Table of mean nearest-neighbour distance, density and formation energy for crystals that contain nitrogen

For 12 crystals that contain nitrogen, the mean nearest-neighbour distance, density and formation energy were calculated with PBE in VASP. The results are listed in the table below.

\begin{tabular}{lrrrr}
\hline
crystal & structure & mean nearest-neighbour distance (Å) & density (g/cm³) & formation energy (eV/atom) \\
\hline
ZrSi5N8 & Pm & 1.761 & 3.491 & -1.027 \\
MgSnN2 & Ima2 & 2.034 & 4.088 & 0.033 \\
AlInB2N4 & Pm & 1.623 & 4.345 & -0.556 \\
YAl2Ga4AsN8 & I-4m2 & 1.972 & 4.949 & -0.498 \\
AlGa3As4N8 & P-4 & 1.928 & 5.216 & 0.151 \\
ZrTiN2 & R-3m & 2.194 & 6.372 & -1.703 \\
EuSnSbN & P3m1 & 2.415 & 6.840 & -0.022 \\
ZrHfTi2Cr2N6 & C2 & 2.111 & 7.471 & -1.285 \\
Zr3Mo3CN5 & P3m1 & 2.206 & 7.944 & -0.854 \\
TaV3N4 & R-3m & 2.090 & 8.697 & -0.943 \\
Zr4HfTa2N7 & C2/m & 2.240 & 10.228 & -1.518 \\
Zr3Hf3WN7 & I4mm & 2.239 & 11.109 & -1.472 \\
\hline
\end{tabular}

The mean nearest-neighbour distance ranges from 1.623 Å for AlInB2N4 to 2.415 Å for EuSnSbN. There is a general tendency for the density to be higher where the mean nearest-neighbour distance is larger. The tendency does not hold for EuSnSbN and TaV3N4. The mean nearest-neighbour distance of EuSnSbN, 2.415 Å, is larger than that of TaV3N4, 2.090 Å, but its density, 6.840 g/cm³, is lower than the 8.697 g/cm³ of TaV3N4.

The volumes from PBE are usually a little above measured values. As a result, the densities are a little too low.